Films that contain palladium and their calculated density of states near the Fermi level and surface energy

Table 1 gives calculated values of density of states near the Fermi level and surface energy for 19 films that contain palladium. The calculations used PBEsol and were run in GPAW.

| crystal | crystal structure | film | DOS within 0.2 eV of the Fermi level (states/eV per atom) | surface energy (J/m²) |
|---|---|---|---|---|
| HfAlPd(110) | half-Heusler | 4.3 Å | 1.223 | 1.757 |
| Pd2SiGe(010) | P2_1/m | 3.5 Å | 0.533 | 1.291 |
| AuPd2(001) | Cmcm | 5.9 Å | 1.309 | 1.699 |
| PdPtSi2(010) | Pmc2_1 | 18.0 Å | 0.423 | 2.221 |
| AuPd3(111) | Cu3Au type | 4.5 Å | 1.642 | 1.514 |
| CuPd3(100) | I4/mmm | 7.6 Å | 1.373 | 1.891 |
| NiPdSn2(100) | Pmn2_1 | 5.8 Å | 0.572 | 1.284 |
| PdPtTe2(11-20) | P-3m1 | 4.2 Å | 1.153 | 0.537 |
| Mg2ZnPd(110) | P4/mmm | 6.8 Å | 0.340 | 1.056 |
| PdSi(001) | Pnma | 9.1 Å | 0.452 | 1.798 |
| GaPd2(001) | Pnma | 3.9 Å | 0.615 | 1.726 |
| Ti2ZnPd(110) | P4/mmm | 4.5 Å | 1.706 | 1.806 |
| PdTe2(11-20) | CdI2 type | 4.0 Å | 0.555 | 0.611 |
| PdPtGe2(010) | Pmc2_1 | 12.3 Å | 0.477 | 1.862 |
| CoPd(001) | C2/m | 4.4 Å | 1.233 | 2.119 |
| NiPdSi2(010) | P2_1/m | 8.5 Å | 0.409 | 1.843 |
| Ti2Pd(100) | I4/mmm | 6.2 Å | 1.211 | 2.245 |
| Pd3B(001) | Pnma | 9.7 Å | 0.401 | 1.664 |
| PdIr5(10-10) | P-3m1 | 4.7 Å | 1.610 | 3.053 |

The surface energy ranges from 0.537 J/m² for PdPtTe2(11-20) to 3.053 J/m² for PdIr5(10-10). Within this table, the density of states near the Fermi level and the surface energy show no evident correlation.